Calculated formation energy and lattice parameter a for crystals of space group Im-3

The following table covers 8 crystals of space group Im-3. It shows their calculated formation energy and lattice parameter a, obtained with PBE in VASP 6.6.1. The mean atomic mass is not a calculated result. It follows directly from the formula of each crystal.

| crystal | formation energy (eV/atom) | a (Å) | mean atomic mass (u) |
|---|---|---|---|
| LiHo12Mn6 | 0.117 | 9.699 | 122 |
| Al12W | -0.082 | 7.588 | 39 |
| KFe4Sb12 | -0.092 | 9.231 | 101 |
| NiSb3 | -0.143 | 9.251 | 106 |
| PrFe4Sb12 | -0.197 | 9.185 | 107 |
| ErNi4As12 | -0.259 | 8.484 | 77 |
| TbFe4P12 | -0.617 | 7.782 | 44 |
| CaCu3Os4O12 | -0.981 | 7.538 | 59 |

Most crystals with a higher mean atomic mass also have a larger lattice parameter a. This is a tendency, not a strict rule. Not every pair fits. Compare PrFe4Sb12 (mean atomic mass 107 u, lattice parameter a 9.185 Å) with KFe4Sb12 (mean atomic mass 101 u, lattice parameter a 9.231 Å). The mean atomic mass is higher for PrFe4Sb12, and yet the lattice parameter a is smaller. Averaged over the 3 crystals that contain antimony, the lattice parameter a is 9.222 Å. Averaged over all other crystals, it is 8.218 Å. LiHo12Mn6 has the largest lattice parameter a in the table, 9.699 Å. At the other end, CaCu3Os4O12 has the smallest lattice parameter a, 7.538 Å.